The bulk modulus, shear modulus, maximum zone-centre phonon frequency without LO shift and formation energy of 14 crystals of three elements are collected here. Each value is the result of a calculation with SevenNet-0 in SevenNet.

<table>
<tr><th>crystal</th><th>structure</th><th>bulk modulus (GPa)</th><th>shear modulus (GPa)</th><th>max. phonon at Γ, no LO shift (cm⁻¹)</th><th>formation energy (eV/atom)</th></tr>
<tr><td>Ti3TaC4</td><td>Pm-3m</td><td>271</td><td>142.50</td><td>640</td><td>-0.8979</td></tr>
<tr><td>ScAl3O6</td><td>R3</td><td>203</td><td>106.72</td><td>696</td><td>-3.1408</td></tr>
<tr><td>TaSO</td><td>Cmmm</td><td>193</td><td>52.04</td><td>559</td><td>-1.7731</td></tr>
<tr><td>TaZn2N3</td><td>C2/m</td><td>191</td><td>52.25</td><td>655</td><td>-0.4148</td></tr>
<tr><td>CoPdSi2</td><td>P2_1</td><td>181</td><td>40.86</td><td>358</td><td>-0.5092</td></tr>
<tr><td>Pd2SiGe</td><td>Pmn2_1</td><td>130</td><td>25.00</td><td>318</td><td>-0.5188</td></tr>
<tr><td>Fe3Co3S8</td><td>R-3m</td><td>124</td><td>32.90</td><td>378</td><td>-0.4318</td></tr>
<tr><td>TiTaAl4</td><td>Imma</td><td>113</td><td>24.98</td><td>290</td><td>-0.4090</td></tr>
<tr><td>AlCuAg</td><td>half-Heusler</td><td>95</td><td>11.79</td><td>226</td><td>0.0542</td></tr>
<tr><td>Ti2CO6</td><td>C222</td><td>94</td><td>22.07</td><td>1167</td><td>-2.3827</td></tr>
<tr><td>Cd8Ni3Ir3</td><td>C2/m</td><td>92</td><td>21.56</td><td>196</td><td>0.1418</td></tr>
<tr><td>Zn3Se2S</td><td>I-4m2</td><td>62</td><td>24.52</td><td>263</td><td>-0.7448</td></tr>
<tr><td>Mg5Cd3S8</td><td>P-4</td><td>54</td><td>19.43</td><td>343</td><td>-1.1246</td></tr>
<tr><td>Zr3TiSe8</td><td>Amm2</td><td>17</td><td>8.74</td><td>265</td><td>-1.1949</td></tr>
</table>

In most pairs of crystals, the one with the higher shear modulus also has the higher bulk modulus. Zn3Se2S and AlCuAg go against this. Although Zn3Se2S has the higher shear modulus of the two (24.52 GPa and 11.79 GPa), its bulk modulus of 62 GPa is lower than the 95 GPa of AlCuAg. The 4 crystals that contain tantalum have a mean shear modulus of 67.94 GPa. For the others, the mean is 31.36 GPa.